## Computed surface energy, density of states near the Fermi level and work function of selected films that contain silicon

The surface energy, density of states near the Fermi level and work function given here for 9 films that contain silicon are calculated values (PBEsol, Quantum ESPRESSO).

| crystal | crystal structure | film | surface energy (J/m²) | DOS within 0.2 eV of the Fermi level (states/eV per atom) | work function (eV) |
|---|---|---|---|---|---|
| TiNiSiGe(100) | Pmn2_1 | 5.7 Å | 1.5 | 0.744 | 4.5 |
| CoNi2Si6(100) | Immm | 5.7 Å | 1.8 | 0.572 | 5.0 |
| TiSi(100) | Cmmm | 9.0 Å | 1.8 | 0.778 | 3.9 |
| Hf2GaSi(100) | Pmn2_1 | 3.7 Å | 2.2 | 1.118 | 4.1 |
| Ni2SiGe(010) | P2_1/m | 6.7 Å | 1.9 | 0.427 | 4.7 |
| Ni7RuSi4(100) | C2/m | 15.2 Å | 2.2 | 0.544 | 4.5 |
| NbReSi(10-10) | P-62m | 11.8 Å | 2.9 | 0.514 | 4.6 |
| NbWSi4(010) | P2_1/m | 6.9 Å | 2.4 | 0.671 | 4.2 |
| BaSi(001) | Cmcm | 10.2 Å | 0.7 | 0.780 | 2.6 |

With some exceptions, the crystals with a larger work function are those with a lower density of states near the Fermi level. CoNi2Si6(100) and NbReSi(10-10) do not follow this trend. CoNi2Si6(100) has the larger work function (5.0 eV against 4.6 eV), but its density of states near the Fermi level is higher (0.572 states/eV per atom against 0.514 states/eV per atom).

The highest density of states near the Fermi level in the table is found for Hf2GaSi(100), with 1.118 states/eV per atom. The lowest density of states near the Fermi level is that of Ni2SiGe(010), with 0.427 states/eV per atom. The mean density of states near the Fermi level is 0.572 states/eV per atom over the 4 entries that contain nickel and 0.772 states/eV per atom over all other entries.